# Calculated band gap, volume per atom and maximum zone-centre phonon frequency without LO shift of crystals that contain caesium

The table below lists band gap, volume per atom and maximum zone-centre phonon frequency without LO shift for 20 crystals that contain caesium, all calculated at the PBEsol level with VASP 6.6.1.

| crystal | structure | band gap (eV) | volume per atom (Å³) | max. phonon at Γ, no LO shift (cm⁻¹) |
|---|---|---|---|---|
| Cs5Br2Cl3 | Cmmm | 4.7 | 35.646 | 135 |
| Cs3TeF | Pm-3m | 2.2 | 38.211 | 162 |
| Cs2AgSbBr6 | Fm-3m | 0.6 | 34.000 | 173 |
| CsSrBr3 | cubic perovskite | 4.2 | 41.138 | 176 |
| CsZnCl3 | cubic perovskite | 1.4 | 24.370 | 198 |
| CsNaSe | P4/nmm | 1.3 | 36.942 | 204 |
| CsKF2 | P4/mmm | 5.0 | 23.254 | 205 |
| Cs2PdI6 | I4/mmm | 0.2 | 39.165 | 211 |
| Cs2Tl2BrCl5 | I4mm | 0.6 | 34.551 | 217 |
| CsCdCl3 | cubic perovskite | 1.7 | 28.260 | 234 |
| Cs2NaBiCl6 | Fm-3m | 3.7 | 31.492 | 277 |
| Cs2LiLuCl6 | Fm-3m | 5.2 | 27.213 | 285 |
| Cs2AlAgCl6 | Fm-3m | 2.1 | 25.711 | 315 |
| CsY2AsC | P4mm | 0.3 | 33.614 | 347 |
| Cs3MgCl5 | I4/mcm | 4.5 | 33.965 | 383 |
| Cs2NaBiF6 | P4/mmm | 3.2 | 19.856 | 423 |
| CsCuO | Cmcm | 1.1 | 25.447 | 623 |
| Cs2SiF6 | Fm-3m | 7.2 | 19.100 | 710 |
| CsCdHCO3 | P-6m2 | 0.6 | 15.598 | 1420 |
| CsKH2F4 | I422 | 6.5 | 16.067 | 1634 |

Ranked by maximum zone-centre phonon frequency without LO shift, CsKH2F4 stands at the top with 1634 cm⁻¹ and Cs5Br2Cl3 at the bottom with 135 cm⁻¹. Crystals with a higher maximum zone-centre phonon frequency without LO shift mostly have a smaller volume per atom, though not in every case. For Cs3MgCl5 and CsKF2, things go the other way: Cs3MgCl5 leads in maximum zone-centre phonon frequency without LO shift with 383 cm⁻¹ against 205 cm⁻¹, but its volume per atom is larger, at 33.965 Å³ compared with 23.254 Å³. CsY2AsC and CsZnCl3 also go against the tendency. Although the maximum zone-centre phonon frequency without LO shift of CsY2AsC is higher (347 cm⁻¹ against 198 cm⁻¹), its volume per atom of 33.614 Å³ is larger than the 24.370 Å³ found for CsZnCl3. Similar maximum zone-centre phonon frequencies without LO shift do not mean similar volumes per atom, as CsNaSe and CsKF2 show with 204 cm⁻¹ and 205 cm⁻¹ against 36.942 Å³ and 23.254 Å³.

Calculations with PBEsol tend to give band gaps below the measured ones.